For 13 crystals that contain arsenic, the band gap and volume per atom were calculated with rSCAN using VASP, and the results are collected below. The mean atomic mass is not a calculated result but follows from the chemical formula.

```
crystal	structure	band gap (eV)	mean atomic mass (u)	volume per atom (Å³)
WMoSbAsP2	Pm	0.00	89.7	16.995
B2SbAs	P3m1	0.74	54.6	15.895
Ga7As2P3N2	Imm2	0.23	54.2	18.009
B2AsN	R3m	0.00	27.6	9.744
Ca3Ag3SbAsP	P-6	0.00	74.6	22.035
FeAs2	Pnnm	0.48	68.6	14.952
AlAsO4	P3_221	4.90	27.7	13.720
In4AsP3	Cm	0.79	78.4	26.344
GaAs	NiAs type	0.00	72.3	19.142
Y2Be3As4	P-6m2	0.00	56.1	21.786
In3As2P	P3m1	0.30	87.5	27.514
GaInAs2	P-4m2	0.26	83.6	25.523
AlAs	rock salt	0.00	51.0	18.121
```

B2AsN sits at the bottom of the volume per atom range with 9.744 Å³, and In3As2P at the top with 27.514 Å³. Across the table, a higher mean atomic mass and a larger volume per atom generally occur together.

WMoSbAsP2 runs against this trend: its mean atomic mass is higher than that of Ca3Ag3SbAsP (89.7 u against 74.6 u), yet its volume per atom is smaller (16.995 Å³ against 22.035 Å³). The 3 crystals that contain indium have a mean volume per atom of 26.460 Å³, the others one of 17.040 Å³.